Point defects in crystals that contain selenium: distance to the site's neighbours and change in volume per atom

We calculated the distance to the site's neighbours and change in volume per atom of 20 point defects in crystals that contain selenium with PBE, using VASP. The values are collected below.

| crystal | crystal structure | defect | mean distance to neighbours (Å) | change in volume (%) |
|---|---|---|---|---|
| GeSn2Te2Se | P3m1 | 25% In | 3.176 | -2.06 |
| Sb2As2Te5Se | Cm | S-doped, cell of 30 atoms | 3.096 | 0.14 |
| Cd5Te3Se2 | I-4m2 | 10% Sb | 3.067 | 2.57 |
| PdSe2 | Pa-3 | I-doped, cell of 24 atoms | 2.837 | 1.67 |
| HgCdSe2 | P3m1 | Sb-doped, cell of 36 atoms | 2.780 | 0.96 |
| Mg2Cd4Se3S3 | P-3m1 | 25% Ag | 2.753 | -1.60 |
| Sn4SeS7 | R3m | 14.3% As | 2.744 | 0.76 |
| ZnCdSeS | P3m1 | 25% In | 2.657 | 5.50 |
| Zn2Cd2SeS3 | Pm | 25% In | 2.644 | 1.84 |
| MgHgSe2 | R3m | 25% As | 2.644 | 0.34 |
| CdHgTeSe | R3m | Ga-doped, cell of 28 atoms | 2.632 | -0.28 |
| ZnCd2SeS2 | P3m1 | 25% As | 2.626 | 1.75 |
| Hg5Te3Se2 | Imm2 | 20% Al | 2.596 | -1.16 |
| MgCdSe2 | P3m1 | 25% P | 2.586 | -1.90 |
| K3SbSe4 | R3c | Sn-doped, cell of 32 atoms | 2.569 | -0.11 |
| Zn3CdHg2Se6 | Cm | 11.1% Al | 2.479 | 1.22 |
| Zn2HgSeS2 | P3m1 | Ga-doped, cell of 36 atoms | 2.475 | -0.54 |
| Zn2SeS | P-4m2 | 6.25% Al, +0.5% biaxial strain in the (001) plane | 2.380 | 1.17 |
| Se | Pbam | S-doped, cell of 32 atoms | 2.225 | 0.65 |
| Cu2SeO | P-4m2 | 12.5% H, −1.6% biaxial strain in the (001) plane | 1.790 | -0.28 |

Of all entries, GeSn2Te2Se with 25% In reaches the largest distance to the site's neighbours with 3.176 Å, while Cu2SeO with 12.5% H stays at 1.790 Å, the smallest value listed. In this set, the change in volume per atom does not follow the distance to the site's neighbours in any clear way. ZnCdSeS with 25% In and ZnCd2SeS2 with 25% As are almost equal in distance to the site's neighbours, 2.657 Å and 2.626 Å, while the change in volume per atom is 5.50 % for ZnCdSeS with 25% In and 1.75 % for ZnCd2SeS2 with 25% As.